We calculated the band gaps of 13 crystals that contain calcium with HSE06. The calculations were run in VASP. The results are in the table. Before these calculations, the structures had been relaxed with a different method, PBEsol. The mean atomic mass is not a calculated result. It follows from the formula.

| crystal | structure | band gap (eV) | mean atomic mass (u) |
|---|---|---|---|
| Ca3BPO3 | P6_3/mmc | 3.4 | 26.25 |
| CaSc2TiO6 | Imm2 | 4.5 | 27.39 |
| Ca2OsH6 | Fm-3m | 4.1 | 30.71 |
| SrCaF4 | R-3m | 9.1 | 33.95 |
| CaGaSiH | P3m1 | 0.6 | 34.72 |
| Ba2SrCaTi4O12 | I4/mmm | 3.2 | 39.29 |
| Ca6GeSnO2 | P4/mmm | 0.4 | 46.38 |
| Ca4GeBr4 | P-43m | 0.9 | 61.40 |
| SrCa | P4/mmm | 0.0 | 63.85 |
| CaSc2Te2Se2 | P2/m | 1.2 | 77.59 |
| CaMn2Sb2 | P-3m1 | 0.0 | 78.69 |
| CaMgTe2 | P3m1 | 3.1 | 79.90 |
| BaCaLi2Bi2 | P-3m1 | 0.6 | 101.54 |

The band gap and the mean atomic mass tend to move in opposite directions. A crystal with a larger band gap usually has a lower mean atomic mass. An exception is CaMgTe2. Its band gap is larger than that of Ca6GeSnO2, at 3.1 eV against 0.4 eV. Its mean atomic mass is higher, though, at 79.90 u against 46.38 u.